Effective electron mass and volume per atom across crystals that contain indium

Listed here are 8 crystals that contain indium together with their effective electron mass and volume per atom, each obtained from an r2SCAN calculation in VASP.

\begin{tabular}{lrrr}
\hline
crystal & structure & electron mass (mₑ) & volume per atom (Å³) \\
\hline
YInO3 & Pm & 0.353 & 13.0 \\
AlInB2N4 & Pm & 0.370 & 10.3 \\
ScAl2InN4 & Pm & 0.274 & 12.5 \\
Al5In3As8 & P3m1 & 0.096 & 24.9 \\
AlGaIn2Sb4 & Cm & 0.031 & 32.1 \\
In3BN4 & R-3m & 0.117 & 10.9 \\
Y2GaInO6 & R3 & 0.367 & 12.8 \\
Ga4InAs5 & I-4m2 & 0.039 & 23.9 \\
\hline
\end{tabular}

There is a broad tendency for the volume per atom to move opposite to the effective electron mass, so that a larger effective electron mass mostly comes with a smaller volume per atom. Not every pair follows it, however. For YInO3 the effective electron mass is 0.353 mₑ and for In3BN4 it is 0.117 mₑ, so YInO3 has the larger effective electron mass, but its volume per atom of 13.0 Å³ is larger than the 10.9 Å³ found for In3BN4. Of the crystals in the table, AlInB2N4 has the largest effective electron mass, at 0.370 mₑ, and AlGaIn2Sb4 has the smallest, at 0.031 mₑ.